Density of states near the Fermi level, net spin moment per atom and degree of spin polarisation near the Fermi level in a set of crystals that contain iron

This entry holds the density of states near the Fermi level, net spin moment per atom and degree of spin polarisation near the Fermi level of 10 crystals that contain iron, as calculated with optB88-vdW in VASP. Before these calculations, all structures were relaxed with PBEsol. The mean atomic mass is fixed by the formula and is not an output of the calculations.

| crystal | structure | DOS within 0.2 eV of the Fermi level (states/eV per atom) | net moment per atom (μB) | degree of spin polarisation (%) | mean atomic mass (u) |
|---|---|---|---|---|---|
| Fe4CoNiPt2 | Cm | 0.88 | 1.67 | 34.5 | 91.4 |
| MnFe2Ni5Pt2 | P4mm | 1.33 | 1.18 | 34.1 | 85.0 |
| Fe3Co2Pt | P4/mmm | 0.77 | 1.95 | 56.2 | 80.1 |
| Fe6AgPt | P4/mmm | 1.09 | 1.96 | 51.7 | 79.8 |
| Fe2CoNi4Pt | Pmmm | 0.68 | 1.26 | 46.8 | 75.1 |
| MnFeNi4Pd2 | P4/mmm | 0.74 | 1.20 | 40.3 | 69.8 |
| Fe3Co2Pd | P4/mmm | 0.73 | 1.96 | 61.2 | 65.3 |
| Fe3Co2Ni | P4/mmm | 1.08 | 2.00 | 76.0 | 57.3 |
| Ca2FeMoSi2 | P-4m2 | 0.67 | 0.36 | 24.4 | 48.0 |
| Mn2Fe2N | Cmmm | 1.27 | 1.31 | 10.8 | 47.1 |

In most pairs of crystals, the one with the higher degree of spin polarisation near the Fermi level also has the larger net spin moment per atom. MnFe2Ni5Pt2 and Mn2Fe2N go against this tendency. MnFe2Ni5Pt2 has the higher degree of spin polarisation near the Fermi level (34.1 % against 10.8 %), yet its net spin moment per atom is smaller (1.18 μB against 1.31 μB). The series Fe3Co2Ni 2.00 μB, Fe3Co2Pd 1.96 μB, Fe3Co2Pt 1.95 μB shows the net spin moment per atom decreasing with each step down the group. The largest net spin moment per atom in the table belongs to Fe3Co2Ni (2.00 μB), the smallest to Ca2FeMoSi2 (0.36 μB). Averaged over the 5 crystals that contain cobalt, the net spin moment per atom is 1.77 μB. For the rest it is 1.20 μB.